## The transverse speed of sound, lattice parameter b and shear modulus of crystals of space group Cmcm that contain iodine

Calculations with PBEsol in the unnamed plane-wave code give the transverse speed of sound, lattice parameter b and shear modulus of the 7 crystals of space group Cmcm that contain iodine listed in the table below.

| crystal | transverse speed of sound (km/s) | b (Å) | shear modulus (GPa) |
|---|---|---|---|
| SrBiIO2 | 1.8 | 13.399 | 22.95 |
| BaInIO2 | 1.8 | 13.065 | 16.73 |
| TlAg2I3 | 1.1 | 14.165 | 7.13 |
| RbPbI3 | 1.1 | 15.244 | 6.36 |
| KAg2I3 | 1.1 | 14.105 | 5.97 |
| RbAg2I3 | 1.1 | 14.073 | 5.95 |
| CsAg2I3 | 1.0 | 13.956 | 5.36 |

- On the whole, the shear modulus is higher where the transverse speed of sound is higher. This is a tendency, not a strict law.
- If we separate the 4 crystals that contain silver from the rest, the mean shear modulus is 6.10 GPa in the first group and 15.35 GPa in the second.
- The highest shear modulus in the table belongs to SrBiIO2 (22.95 GPa), the lowest to CsAg2I3 (5.36 GPa).